**Point defects in crystals that contain silicon: change in volume per atom, substitution energy, density of states near the Fermi level and distance to the site's neighbours**

Below you'll find 7 point defects in crystals that contain silicon with their change in volume per atom, substitution energy, density of states near the Fermi level and distance to the site's neighbours. These are calculated values. The method was r2SCAN, run in the unnamed code.

| crystal | crystal structure | defect | change in volume (%) | substitution energy (eV) | DOS within 0.4 eV of the Fermi level (states/eV per atom) | mean distance to neighbours (Å) |
|---|---|---|---|---|---|---|
| Nb3Si | Pm-3n | Ta-doped, cell of 32 atoms | -0.008 | 0.1 | 1.0 | 2.96 |
| ThRh2Si2 | I4/mmm | Al-doped, cell of 25 atoms | 0.818 | 0.4 | 0.5 | 2.48 |
| YSi2 | I4_1/amd | Al-doped, cell of 30 atoms | 0.568 | -0.2 | 0.4 | 2.39 |
| TiNbSi4 | F222 | Hf-doped, cell of 36 atoms | 1.129 | 0.2 | 0.3 | 2.88 |
| HfTiSi4 | Amm2 | Zr-doped, cell of 54 atoms | 0.207 | -0.3 | 0.2 | 2.79 |
| Si9C | I-4m2 | P-doped, cell of 50 atoms | 0.402 | 0.1 | 0.1 | 2.37 |
| Si4Ge3SnC2 | Cm | Bi-doped, cell of 30 atoms | 2.544 | 1.8 | 0.1 | 2.61 |

Crystals with a higher substitution energy mostly have a larger change in volume per atom as well. It is a tendency, not a strict rule. Compare Ta-doped Nb3Si with Al-doped YSi2. Ta-doped Nb3Si has the higher substitution energy of the two, 0.1 eV against -0.2 eV. Its change in volume per atom is still smaller, -0.008 % against 0.568 %. The change in volume per atom of Bi-doped Si4Ge3SnC2 is the largest here, 2.544 %. The change in volume per atom of Ta-doped Nb3Si is the smallest, -0.008 %.

Each defect is neutral. Its energy is for atoms exchanged with the pure elements.